**Tabulated density of states near the Fermi level and mean nearest-neighbour distance for crystals that contain mercury**

For 12 crystals that contain mercury, the density of states near the Fermi level and mean nearest-neighbour distance were computed with GPAW using LDA. The values are collected in the table below.

| crystal | structure | DOS within 0.2 eV of the Fermi level (states/eV per atom) | mean nearest-neighbour distance (Å) |
|---|---|---|---|
| Ba2Hg | I4/mmm | 1.0 | 3.4612 |
| BaHgBi | P-6m2 | 0.9 | 3.1588 |
| Ga5Hg | P-6m2 | 0.3 | 2.9080 |
| Zr3Hg | Pm-3n | 0.8 | 2.8122 |
| Hg2TeS | R-3m | 0.5 | 2.7999 |
| HgTe | P6_3/mmc | 0.5 | 2.7755 |
| HgSe | I4/mmm | 0.5 | 2.7696 |
| Hg2Ir | P4/mmm | 0.4 | 2.7174 |
| Zr3Ti3Hg2 | R32 | 0.7 | 2.7057 |
| MgHg2AsP | P3m1 | 0.2 | 2.6792 |
| MgHgSe2 | P-6m2 | 0.1 | 2.6080 |
| ZnHgS2 | R-3m | 0.3 | 2.5489 |

Within this set, Ba2Hg shows the highest density of states near the Fermi level and MgHgSe2 the lowest. A larger mean nearest-neighbour distance generally goes along with a higher density of states near the Fermi level in this table. The tendency is not without exceptions. Thus Ga5Hg has a larger mean nearest-neighbour distance than Zr3Ti3Hg2 (2.9080 Å against 2.7057 Å), yet its density of states near the Fermi level is lower: 0.3 states/eV per atom compared with 0.7 states/eV per atom.